Using VASP 6.6.1, the density of states near the Fermi level, volume per atom and density were calculated at the LAK level for 10 crystals of space group P-6m2, and the values are summarised in the following table. It should be borne in mind that the mean atomic mass is determined by the formula and not by the calculations.

| crystal | DOS within 0.2 eV of the Fermi level (states/eV per atom) | volume per atom (Å³) | mean atomic mass (u) | density (g/cm³) |
|---|---|---|---|---|
| NbIr6W | 0.43 | 15.01 | 179 | 19.8 |
| TaNbIr6 | 0.35 | 15.27 | 178 | 19.4 |
| SrIr2PbO6 | 0.46 | 14.01 | 78 | 9.2 |
| WMoN2 | 0.44 | 10.27 | 77 | 12.4 |
| Ti4AlPbC2 | 0.34 | 15.13 | 56 | 6.2 |
| Ti4AlSnC2 | 0.34 | 14.74 | 45 | 5.1 |
| VMoN2 | 0.56 | 9.60 | 44 | 7.6 |
| Ti4AlGeC2 | 0.38 | 13.89 | 39 | 4.7 |
| Ti4AlSiC2 | 0.38 | 13.61 | 34 | 4.1 |
| Ti5C2N3 | 0.74 | 10.41 | 31 | 4.9 |

In general, the volume per atom tends to be smaller where the density of states near the Fermi level is higher. This tendency is not without exceptions. SrIr2PbO6 has a higher density of states near the Fermi level than Ti4AlSiC2 (0.46 states/eV per atom against 0.38 states/eV per atom), yet its volume per atom is larger (14.01 Å³ against 13.61 Å³). The series Ti4AlSiC2 13.61 Å³, Ti4AlGeC2 13.89 Å³, Ti4AlSnC2 14.74 Å³, Ti4AlPbC2 15.13 Å³ differs only in one element, taken successively down a group, and the volume per atom rises monotonically along it.